Computed volume per atom and density across crystals that contain oxygen

Table of volume per atom and density, calculated with PET-OMat-S in UPET 0.3.1, covering 15 crystals that contain oxygen. Unlike the other columns, the mean atomic mass follows from the formula alone.

| crystal | structure | volume per atom (Å³) | mean atomic mass (u) | density (g/cm³) |
|---|---|---|---|---|
| GeO2 | P4_2/mnm | 9.76 | 34.9 | 5.9 |
| CrO2 | P4_2nm | 9.99 | 28.0 | 4.7 |
| Ti3SiO8 | C2/m | 9.99 | 25.0 | 4.2 |
| Ga3FeO6 | R3 | 10.21 | 36.1 | 5.9 |
| ZrHf2GeO8 | Pmm2 | 11.21 | 54.1 | 8.0 |
| LiTaO3 | R-3 | 11.54 | 47.2 | 6.8 |
| Na2HfMoO6 | R3 | 12.24 | 41.6 | 5.6 |
| LaGaO3 | Pnma | 12.27 | 51.3 | 6.9 |
| LuWO4 | Cmmm | 12.96 | 70.5 | 9.0 |
| YOF | P4/nmm | 13.64 | 41.3 | 5.0 |
| Sr2VO4 | I4/mmm | 13.85 | 41.5 | 5.0 |
| ZrHfPb2O6 | P4/mmm | 14.50 | 78.0 | 8.9 |
| BaMgTe2O7 | Ama2 | 14.80 | 48.1 | 5.4 |
| Sr2PtS2O2 | Imm2 | 19.16 | 66.6 | 5.8 |
| TaBi2SbO10 | P4mm | 21.51 | 62.9 | 4.9 |

On the whole, crystals with a larger volume per atom also have a higher mean atomic mass, though not without exception. Against the trend, YOF has a mean atomic mass of 41.3 u, lower than the 54.1 u of ZrHf2GeO8, even though its volume per atom of 13.64 Å³ is larger than the 11.21 Å³ of ZrHf2GeO8. TaBi2SbO10 has the largest volume per atom, at 21.51 Å³. GeO2 has the smallest, at 9.76 Å³.